Calculated volume per atom and Fermi velocity of crystals that contain molybdenum

The volume per atom and Fermi velocity of 17 crystals that contain molybdenum are shown below. They were computed with GPAW at the SCAN level. Unlike the other values, the mean atomic mass follows directly from the formula.

| crystal | mean atomic mass (u) | volume per atom (Å³) | mean Fermi velocity (×10⁵ m/s) |
|---|---|---|---|
| ZrMoN2 (P-6m2) | 53.8 | 11.0 | 2.3 |
| NbMo (Cmmm) | 94.4 | 16.6 | 7.8 |
| HfMoN2 (P-6m2) | 75.6 | 10.8 | 2.2 |
| TaW2Mo (Pmmm) | 161.1 | 16.0 | 8.1 |
| NiMo3 (Cu3Au type) | 86.6 | 14.2 | 5.4 |
| FeMoP2 (P-3m1) | 53.4 | 13.0 | 3.3 |
| ReMoP2 (P-3m1) | 86.0 | 14.1 | 5.6 |
| WMo (CsCl type) | 139.9 | 15.6 | 6.9 |
| WMo (R-3m) | 139.9 | 16.0 | 7.5 |
| WMo (Cmmm) | 139.9 | 15.6 | 8.4 |
| TiMoN2 (P-6m2) | 43.0 | 9.8 | 2.2 |
| RuMoGe (P-6m2) | 89.9 | 14.3 | 5.6 |
| MoP (WC type) | 63.5 | 14.3 | 6.6 |
| MoC (WC type) | 54.0 | 10.3 | 5.8 |
| HfMoP2 (P-3m1) | 84.1 | 15.9 | 4.0 |
| CoMo2 (fluorite) | 83.6 | 15.3 | 3.3 |
| ScGa2Mo (Pmm2) | 70.1 | 16.9 | 3.4 |

ScGa2Mo has the largest volume per atom in the table (16.9 Å³). The smallest belongs to TiMoN2 (9.8 Å³). The table shows a tendency. The higher the mean atomic mass, the larger the volume per atom, in most cases. RuMoGe goes against this tendency when set beside ScGa2Mo. Its mean atomic mass is higher (89.9 u against 70.1 u). Its volume per atom is smaller (14.3 Å³ against 16.9 Å³). NiMo3 is another exception. Its mean atomic mass of 86.6 u is higher than that of CoMo2 (83.6 u), yet its volume per atom of 14.2 Å³ is smaller than the 15.3 Å³ of CoMo2. The mean volume per atom is 10.5 Å³ for the 3 crystals that contain nitrogen. It is 14.9 Å³ for the rest. Down the group, the volume per atom changes direction: TiMoN2 9.8 Å³, ZrMoN2 11.0 Å³, HfMoN2 10.8 Å³.